## Point defects in crystals that contain cadmium, calculated distance to the site's neighbours and substitution energy

This entry records distance to the site's neighbours and substitution energy for 8 point defects in crystals that contain cadmium. None of the values are measured: each comes from an r2SCAN calculation in the unnamed plane-wave code.

```
crystal     crystal structure                      defect  mean distance to neighbours (Å)  substitution energy (eV)
Cd8Se3S5                 P3m1   I-doped, cell of 48 atoms                            3.029                       1.3
Zn5CdTe5S                P3m1  Cu-doped, cell of 48 atoms                            2.559                       0.9
Mg2Cd3Se5               I-4m2  Bi-doped, cell of 50 atoms                            2.843                       3.0
Mg2Zn3CdO6                 Cm  La-doped, cell of 36 atoms                            2.269                      -0.2
CdCu2GeSe4              I-42m  Ga-doped, cell of 32 atoms                            2.416                      -0.9
ZnCdSeS                   R3m   B-doped, cell of 32 atoms                            1.965                       3.7
CdS               zinc blende  Ir-doped, cell of 32 atoms                            2.376                       3.4
CdAs2                  I4_122  Ir-doped, cell of 24 atoms                            2.432                       2.2
```

No obvious pattern links the substitution energy of these crystals to their distance to the site's neighbours.